We calculated the volume per atom and density of 13 crystals that contain barium at the PBE+SOC level with the unnamed code. The values are listed in the table below.

```
crystal,structure,volume per atom (Å³),density (g/cm³)
BaB2,P6/mmm,15.2,5.8
BaS,rock salt,33.2,4.2
BaTe,rock salt,44.1,5.0
Ba2TeS,R-3m,38.2,4.7
BaTe,P6_3/mmc,54.1,4.1
BaTe,zinc blende,60.0,3.7
BaS,zinc blende,43.5,3.2
BaZrO3,cubic perovskite,15.1,6.1
BaB,rock salt,29.3,4.2
BaF2,fluorite,20.3,4.8
BaZrO3,Pmm2,15.1,6.1
BaF2,CdI2 type,27.8,3.5
BaTiO3,P4mm,13.3,5.8
```

BaTe (zinc blende) shows the largest volume per atom of all entries, 60.0 Å³. At the other end of the range lies BaTiO3, with 13.3 Å³. In most cases, a crystal whose density is higher has a volume per atom that is smaller.

BaTe (rock salt) and BaF2 (CdI2 type) provide a counterexample. The density of BaTe (rock salt) is higher (5.0 g/cm³ against 3.5 g/cm³), but the volume per atom of BaTe (rock salt) is larger (44.1 Å³ against 27.8 Å³). The higher density of BaTe (rock salt) relative to BaF2 (CdI2 type), despite its larger volume per atom, follows from its greater mean atomic mass, 132.5 u compared with 58.4 u. Since density is mean atomic mass over volume per atom, the heavier atoms more than offset the extra volume.